Computed mean nearest-neighbour distance and energy above the bulk for sheets that contain antimony

The table lists the mean nearest-neighbour distance and energy above the bulk of 6 sheets that contain antimony, all calculated with PBE+D3(BJ) in VASP.

```
crystal               form  mean nearest-neighbour distance (Å)  energy above the bulk (J/m²)
HfSbCl            3 layers                                 2.74                           0.4
GaSbTe3           3 layers                                 2.90                           0.5
TiZnSb2           2 layers                                 2.65                           0.6
Sb2As2Te3Se3  single layer                                 2.63                           0.6
Ga2SbAs       single layer                                 2.63                           0.7
SbAsP2            3 layers                                 2.43                           0.7
```

Crystals with a larger mean nearest-neighbour distance mostly have a lower energy above the bulk. The tendency does not hold for GaSbTe3 and HfSbCl. Of the two, GaSbTe3 has the larger mean nearest-neighbour distance (2.90 Å against 2.74 Å), while its energy above the bulk is higher: 0.5 J/m² against 0.4 J/m². The mean nearest-neighbour distance ranges from 2.43 Å for SbAsP2 to 2.90 Å for GaSbTe3.